## Computed band gap and ionisation energy, films with (11-20) faces

For each of 17 films with (11-20) faces, the band gap and ionisation energy were calculated with PBEsol using GPAW and are given in the table below. Structures: relaxed in advance with LDA, not with the method used for these values.

| crystal | crystal structure | film | band gap (eV) | ionisation energy (eV) |
|---|---|---|---|---|
| Na2YScF8(11-20) | – | 8 Å, Sc at the surface | 6.539 | 8.15 |
| Na2YTlF8(11-20) | – | 8 Å, Tl at the surface | 3.600 | 7.75 |
| NaYF4(11-20) | – | 8 Å, Y at the surface | 6.158 | 7.38 |
| LiGaO2(11-20) | R-3m | 7.2 Å | 2.587 | 5.77 |
| Cd2TeSe(11-20) | P3m1 | 4.4 Å | 2.219 | 5.67 |
| CsICl2(11-20) | R-3m | 15.0 Å | 2.062 | 5.66 |
| Cd2TeS(11-20) | P3m1 | 6.5 Å | 1.796 | 5.64 |
| ZnCdO2(11-20) | R3m | 5.0 Å | 1.069 | 5.63 |
| GaAlP2(11-20) | P3m1 | 11.5 Å | 1.477 | 5.58 |
| GaInN2(11-20) | P3m1 | 5.0 Å | 0.631 | 5.27 |
| Ga2AsP(11-20) | R3m | 5.8 Å | 0.163 | 5.19 |
| MnCdTe2(11-20) | P-3m1 | 4.1 Å | 0.464 | 4.98 |
| CdPbTeSe(11-20) | R3m | 4.2 Å | 1.380 | 4.91 |
| InCuPI(11-20) | R3m | 6.2 Å | 0.732 | 4.83 |
| GaInAsN(11-20) | R3m | 7.1 Å | 0.225 | 4.46 |
| LiZnSb(11-20) | P6_3mc | 6.5 Å | 0.277 | 4.44 |
| HfSiC2(11-20) | P3m1 | 10.0 Å | 1.347 | 3.80 |

As a rule, the ionisation energy is higher for the crystals whose band gap is larger. The tendency does not hold for HfSiC2(11-20) and Ga2AsP(11-20). Although HfSiC2(11-20) has the larger band gap, 1.347 eV against 0.163 eV, its ionisation energy of 3.80 eV is lower than the 5.19 eV of Ga2AsP(11-20).